Crystals that contain gallium: lattice thermal conductivity at 300 K, density and bulk modulus

This table covers 6 crystals that contain gallium. It shows lattice thermal conductivity at 300 K, density and bulk modulus. These were computed with PET-MAD-S 1.6, using UPET. The mean atomic mass does not depend on the method. It follows from the formula.

```json
[
  {"crystal": "Ga4AsP3 (P-43m)", "lattice thermal conductivity at 300 K (W/(m K))": 42, "density (g/cm³)": 4.448, "bulk modulus (GPa)": 73, "mean atomic mass (u)": 56},
  {"crystal": "AlGa3P4 (P-43m)", "lattice thermal conductivity at 300 K (W/(m K))": 51, "density (g/cm³)": 3.679, "bulk modulus (GPa)": 79, "mean atomic mass (u)": 45},
  {"crystal": "ZnGaAgSe3 (Cm)", "lattice thermal conductivity at 300 K (W/(m K))": 2, "density (g/cm³)": 5.496, "bulk modulus (GPa)": 55, "mean atomic mass (u)": 80},
  {"crystal": "GaAlP2 (R3m)", "lattice thermal conductivity at 300 K (W/(m K))": 52, "density (g/cm³)": 3.230, "bulk modulus (GPa)": 80, "mean atomic mass (u)": 40},
  {"crystal": "Al4GaN5 (R-3m)", "lattice thermal conductivity at 300 K (W/(m K))": 17, "density (g/cm³)": 4.858, "bulk modulus (GPa)": 242, "mean atomic mass (u)": 25},
  {"crystal": "ScGaN2 (R-3m)", "lattice thermal conductivity at 300 K (W/(m K))": 5, "density (g/cm³)": 5.731, "bulk modulus (GPa)": 228, "mean atomic mass (u)": 36}
]
```

ScGaN2 has the highest density, at 5.731 g/cm³. GaAlP2 has the lowest, at 3.230 g/cm³. Crystals with a higher density mostly have a lower lattice thermal conductivity at 300 K. The tendency does not hold for ScGaN2 and ZnGaAgSe3. The density is 5.731 g/cm³ for ScGaN2 and 5.496 g/cm³ for ZnGaAgSe3. The lattice thermal conductivity at 300 K is 5 W/(m K) for ScGaN2 and 2 W/(m K) for ZnGaAgSe3, so higher for ScGaN2.